The table below lists the density of states near the Fermi level, surface energy and work function of 8 films with (11-20) faces, calculated with PBEsol in VASP 6.6.1.

| crystal | crystal structure | film | DOS within 0.2 eV of the Fermi level (states/eV per atom) | surface energy (J/m²) | work function (eV) |
|---|---|---|---|---|---|
| Ti2NO(11-20) | R-3m | 9.0 Å | 0.691 | 2.57 | 3.099 |
| MgBC(11-20) | P-6m2 | 8.5 Å | 0.254 | 1.76 | 3.410 |
| Al2Ga2PdGe(11-20) | R3m | 4.3 Å | 0.378 | 0.94 | 4.585 |
| Ge3C(11-20) | P3m1 | 3.6 Å | 0.175 | 0.44 | 4.427 |
| TiTaWC3(11-20) | P3m1 | 7.7 Å | 0.500 | 3.43 | 4.182 |
| NbN(11-20) | NiAs type | 7.4 Å | 0.520 | 2.94 | 4.004 |
| NiPt(11-20) | R-3m | 8.0 Å | 1.685 | 2.42 | 5.081 |
| CaGe2(11-20) | P6_3mc | 6.0 Å | 0.436 | 0.86 | 3.580 |

The surface energy and the work function show no clear relation in this table. The work function ranges from 3.099 eV for Ti2NO(11-20) to 5.081 eV for NiPt(11-20).